**Computed formation energy, Debye temperature and volume per atom across crystals that contain gallium**

The table below lists formation energy, Debye temperature and volume per atom for 15 crystals that contain gallium. All values were calculated with SevenNet-l3i5 in SevenNet 0.13.0.

```
crystal	structure	formation energy (eV/atom)	elastic Debye temperature (K)	volume per atom (Å³)
La2ScGaO6	C2/m	-3.0937	459.2	12.844
ScAl2GaO6	R32	-2.7949	722.2	9.857
YGaO3	R3c	-2.6527	474.5	11.779
Mg2AlGa3O8	R-3m	-2.3360	611.2	10.533
ScGaIn2O6	R3	-2.0881	477.5	12.106
BaSr5GaBiO2	P4/mmm	-1.4187	192.1	29.097
Sc2GaN3	P-3m1	-1.3073	590.6	10.944
YScGaN3	Cm	-1.1722	432.0	14.372
MgGa2Se2S2	C2	-0.8447	253.9	24.587
AlGa5N6	Cm	-0.6643	616.3	11.556
GaCuS2	P3m1	-0.5032	305.5	19.290
AlGa4SbAs2P2	Cm	-0.3496	312.4	23.547
Ga3In3Te5Se	Pm	-0.2739	188.5	28.190
GaBP2	P-4m2	-0.2695	515.1	15.053
MgGaIn2	I-4m2	-0.0177	71.2	23.482
```

The volume per atom and the Debye temperature broadly move in opposite directions: where the volume per atom is larger, the Debye temperature is mostly lower. BaSr5GaBiO2 and MgGaIn2 go against this trend: BaSr5GaBiO2 has the larger volume per atom of the two (29.097 Å³ against 23.482 Å³), yet its Debye temperature is higher (192.1 K against 71.2 K). For the 3 crystals that contain indium, the Debye temperature averages 245.7 K. The other crystals average 457.1 K.